**Entropy at 298 K, volume per atom and Young's modulus for crystals of space group I-4m2**

VASP calculations with PBEsol give the entropy at 298 K, volume per atom and Young's modulus listed here for 16 crystals of space group I-4m2.

```
crystal     entropy at 298 K (J/(K·mol of atoms))  volume per atom (Å³)  Young's modulus (GPa)
Lu2VAsO8                                       20                  12.7                  156.1
Ga2InSb3                                       41                  30.5                   65.8
Si5Ge                                          22                  20.4                  147.7
Ga3As2N                                        29                  18.3                  122.4
GaIn2AsP2                                      33                  24.4                   88.1
GaIn2SbAs2                                     39                  28.3                   67.0
ZnCd2Se3                                       41                  26.2                   50.0
Al3PN2                                         15                  13.2                  183.2
MgCd2Te2S                                      41                  30.5                   36.9
In3P2N                                         30                  21.7                   90.3
Zn2BeSe3                                       31                  20.5                   88.0
Si5C                                           18                  16.4                  172.9
MgZn2Se3                                       35                  23.6                   60.1
LuYP2O8                                        16                  11.7                  177.0
AlGa2Sb3                                       37                  28.8                   76.4
MgCd2Te3                                       45                  34.0                   35.6
```

Where the Young's modulus is higher, the entropy at 298 K is usually lower. Compare GaIn2SbAs2 and MgZn2Se3: the Young's modulus is higher for GaIn2SbAs2 (67.0 GPa, against 60.1 GPa), but the entropy at 298 K is higher (39 J/(K·mol of atoms), against 35 J/(K·mol of atoms)). The highest entropy at 298 K belongs to MgCd2Te3 (45 J/(K·mol of atoms)), the lowest to Al3PN2 (15 J/(K·mol of atoms)).